### Calculated distance to the site's neighbours, maximum gap near the Fermi level, maximum atomic spin moment and change in volume per atom of point defects in crystals that contain oxygen

Calculations with the unnamed code at the r2SCAN+D3(BJ)-ATM level furnish the distance to the site's neighbours, maximum gap near the Fermi level, maximum atomic spin moment and change in volume per atom of the 9 point defects in crystals that contain oxygen collected in the following table.

| crystal | crystal structure | defect | mean distance to neighbours (Å) | max. gap near the Fermi level (eV) | max. spin moment of an atom (μB) | change in volume (%) |
|---|---|---|---|---|---|---|
| SnO2 | rutile | 6.25% P | 2.37 | 0.75 | 0.5 | 6.06 |
| ZrGeO4 | P4/nbm | Bi-doped, cell of 24 atoms | 2.09 | 2.28 | 0.1 | 5.58 |
| Sr3Al2O6 | I4/mmm | P-doped, cell of 44 atoms | 2.23 | 1.22 | 0.4 | 4.20 |
| ZnMoO4 | P2/c | Ag-doped, cell of 24 atoms | 2.21 | 1.22 | 0.5 | 3.60 |
| NbAlO4 | C2/m | Sn-doped, cell of 36 atoms | 2.03 | 3.75 | 0.3 | 3.20 |
| MgZn2O3 | Pmm2 | 6.25% Ag | 2.20 | 1.57 | 0.3 | 1.22 |
| TiO2 | P4_2/mnm | H-doped, cell of 24 atoms | 2.11 | 2.30 | 0.2 | 0.70 |
| Na3InP2O8 | C2/m | Si-doped, cell of 56 atoms | 1.62 | 3.71 | 0.6 | 0.68 |
| LiTaO3 | R3c | 12.5% Ga | 1.97 | 3.25 | 0.6 | -0.32 |

At 3.75 eV, the maximum gap near the Fermi level of Sn-doped NbAlO4 is the largest in the table, whereas that of SnO2 with 6.25% P, at 0.75 eV, is the smallest. The maximum gap near the Fermi level and the distance to the site's neighbours broadly move in opposite directions: where the one is larger, the other is usually smaller. Compare Sn-doped NbAlO4 with Si-doped Na3InP2O8: the maximum gap near the Fermi level is larger for Sn-doped NbAlO4 (3.75 eV, against 3.71 eV), whereas the distance to the site's neighbours is larger (2.03 Å, against 1.62 Å). Although the maximum gap near the Fermi level of Sn-doped NbAlO4, 3.75 eV, is close to that of Si-doped Na3InP2O8, 3.71 eV, their distances to the site's neighbours differ markedly, at 2.03 Å and 1.62 Å.